# Elastic constant C11 and minimum optical phonon frequency of crystals that contain zinc

We ran PET-OMAD-S+D3(BJ) in UPET on 11 crystals that contain zinc. What came out is the elastic constant C11 and minimum optical phonon frequency you see in the table.

```
crystal             C11 (GPa)  min. optical phonon at Γ (cm⁻¹)
Zn4CdTe2Se3 (R3m)          88                            22.76
Zn2NCl (P3m1)             138                            56.44
CdZnS2 (P3m1)              99                            49.53
Mg2ZnCdSe4 (P3m1)          76                            28.74
Zn2IN (P3m1)              140                            74.52
MgZn5Te3Se3 (P3m1)         80                            10.77
Mg2ZnCdTe4 (P3m1)          61                            24.74
Zn2SiGeP4 (I-4)           137                            95.07
MgZnHgS3 (P3m1)            96                            34.42
Mg2ZnCdS4 (P3m1)           90                            41.09
ZnGeSb2 (I-42d)            76                            46.12
```

Now compare the elastic constant C11 with the minimum optical phonon frequency. A higher elastic constant C11 mostly comes with a higher minimum optical phonon frequency. Here's an exception. The elastic constant C11 of Zn4CdTe2Se3, 88 GPa, is higher than the 76 GPa of ZnGeSb2. Even so, the minimum optical phonon frequency of Zn4CdTe2Se3 is lower: 22.76 cm⁻¹, where ZnGeSb2 has 46.12 cm⁻¹. Put MgZn5Te3Se3 and Mg2ZnCdTe4 side by side as well. Elastic constant C11: 80 GPa for MgZn5Te3Se3, 61 GPa for Mg2ZnCdTe4. So MgZn5Te3Se3 is the one with the higher elastic constant C11. Minimum optical phonon frequency: 10.77 cm⁻¹ for MgZn5Te3Se3, 24.74 cm⁻¹ for Mg2ZnCdTe4. Here the minimum optical phonon frequency of MgZn5Te3Se3 is the lower one. The elastic constant C11 runs from 61 GPa for Mg2ZnCdTe4 up to 140 GPa for Zn2IN.